This table contains calculated values of the band gaps for 17 crystals of four elements. The calculations were made with HSE06@PBE in GPAW. Prior to these calculations, the structures had been relaxed with PBEsol. The mean atomic mass column follows directly from the formula, not from the calculations.

```
crystal             band gap (eV)  mean atomic mass (u)
AlGa4InP6 (Cm)              2.077                    51
YAgSO (P3m1)                2.050                    61
CaMgGe2O6 (R-3)             5.697                    31
SrCaZr2O6 (Amm2)            5.475                    41
Ba2TaGaN4 (P4mm)            2.104                    73
Sr2GaSbO6 (I4/m)            3.116                    46
Mg2HfSiO6 (Cc)              6.423                    35
GaIn5As2P4 (P1)             1.152                    76
Y2HfSiO7 (Cm)               6.372                    45
SiGeSn2O8 (Pmmm)            2.891                    39
CsNb2BiO7 (P4/mmm)          3.475                    58
HfGeSn2O8 (P2/m)            3.303                    51
Sr2ZrHfO6 (Amm2)            5.486                    54
Na2TaNbO6 (Amm2)            5.811                    42
B4Sb2AsP (P-42m)            1.333                    49
Ga2In2SeS3 (Pm)             1.778                    68
KTeCN (Pbcm)                3.608                    48
```

Where the band gap is larger, the mean atomic mass is usually lower. An exception is Sr2ZrHfO6: its band gap is larger than that of SiGeSn2O8 (5.486 eV against 2.891 eV), yet its mean atomic mass is higher (54 u against 39 u). A band gap of 6.423 eV is calculated for Mg2HfSiO6, the largest value in the table. The smallest, 1.152 eV, belongs to GaIn5As2P4. For the 3 crystals that contain phosphorus, the band gap averages 1.521 eV. The remaining crystals average 4.114 eV.